The table lists the elastic constant C13 and elastic constant C12 of 11 elemental crystals, as calculated with PBEsol in GPAW 26.7.0.

| crystal | C13 (GPa) | C12 (GPa) |
|---|---|---|
| Nb (P6/mmm) | 96.6 | 147.1 |
| Ag (hcp) | 81.3 | 103.2 |
| Ti (P6/mmm) | 59.5 | 88.9 |
| Zn (hcp) | 80.4 | 62.6 |
| Cd (I4/mmm) | 45.9 | 58.1 |
| Cd (hcp) | 39.4 | 56.8 |
| Mg (I4/mmm) | 35.3 | 41.5 |
| Ge (I4/mmm) | 33.3 | 40.6 |
| Hg (I4/mmm) | 35.4 | 39.6 |
| C (R-3) | 63.1 | 33.9 |
| Se (P3_221) | 29.6 | 10.8 |

In most cases, the crystals with a higher elastic constant C12 are also those with a higher elastic constant C13. An exception is found in Cd (hcp) and C: although the elastic constant C12 of Cd (hcp) is higher (56.8 GPa against 33.9 GPa), its elastic constant C13 is lower than that of C (39.4 GPa against 63.1 GPa). The elastic constant C12 is highest for Nb, at 147.1 GPa, and lowest for Se, at 10.8 GPa.